Density and mean nearest-neighbour distance of crystals of space group P-42m

We calculated density and mean nearest-neighbour distance for 10 crystals of space group P-42m with PBE, running Quantum ESPRESSO. The values follow. Mean atomic mass needs no calculation and is derived from the formula.

```
crystal,density (g/cm³),mean nearest-neighbour distance (Å),mean atomic mass (u)
Al2GaInSb4,4.769,2.723,90.69
MgZn2CdSe4,4.687,2.531,72.92
Y4P2Se2S,3.584,2.730,67.51
BaNaGaIn2P4,3.772,2.645,64.84
TiSi2Ge4Sn,4.352,2.474,64.16
Y4P2SeS2,3.411,2.705,62.30
Y2GaInN4,5.422,2.111,52.30
YAlGa2N4,4.968,1.991,38.92
Al2GaInN4,5.037,1.960,36.82
ZrTiGe2O8,5.368,1.880,34.36
```

Where the mean nearest-neighbour distance is larger, the mean atomic mass is mostly higher too. The tendency fails for Y4P2SeS2 and MgZn2CdSe4: mean nearest-neighbour distance 2.705 Å against 2.531 Å, mean atomic mass 62.30 u against 72.92 u. The crystal with the larger mean nearest-neighbour distance, Y4P2SeS2, has the lower mean atomic mass. The mean nearest-neighbour distance hardly separates Al2GaInSb4 (2.723 Å) from Y4P2SeS2 (2.705 Å). Their mean atomic masses, 90.69 u and 62.30 u, are clearly apart.

PBE usually gives volumes slightly larger than measured, and so densities slightly too low.